Point defects in crystals that contain sulfur: distance to the site's neighbours and change in volume per atom

Here are 10 point defects in crystals that contain sulfur with their distance to the site's neighbours and change in volume per atom. These values come from r2SCAN+D3(BJ)-ATM calculations run in the unnamed plane-wave code.

| crystal | crystal structure | defect | mean distance to neighbours (Å) | change in volume (%) |
|---|---|---|---|---|
| Bi3Te2S | P-3m1 | 6.25% Se | 3.1569 | −0.70 |
| As2S3 | P2_1/c | 4.17% Br | 2.7877 | −0.53 |
| ZrSeS | P3m1 | Cl-doped, cell of 27 atoms | 2.7136 | −0.64 |
| SnSeS | P-3m1 | P-doped, −0.8% biaxial strain in the (0001) plane, cell of 24 atoms | 2.6345 | 0.11 |
| WMoSeS3 | P3m1 | 25% Bi | 2.6208 | 5.01 |
| In5AgSe4S4 | P-42m | Zn-doped, cell of 28 atoms | 2.4078 | −2.09 |
| NbMo3S8 | P-6m2 | 12.5% P | 2.4003 | −0.40 |
| WMoS4 | P-6m2 | 25% V | 2.3477 | −1.28 |
| PdS | P4_2/m | N-doped, cell of 32 atoms | 2.0751 | −2.31 |
| NbS2 | CdI2 type | N-doped, cell of 27 atoms | 1.9999 | −0.12 |

Change in volume per atom and distance to the site's neighbours don't seem to be connected in any obvious way here. Averaged over the 3 crystals that contain molybdenum, the change in volume per atom comes to 1.11 %, compared with −0.90 % for the remaining ones. The change in volume per atom ranges from −2.31 % for N-doped PdS up to 5.01 % for WMoSeS3 with 25% Bi.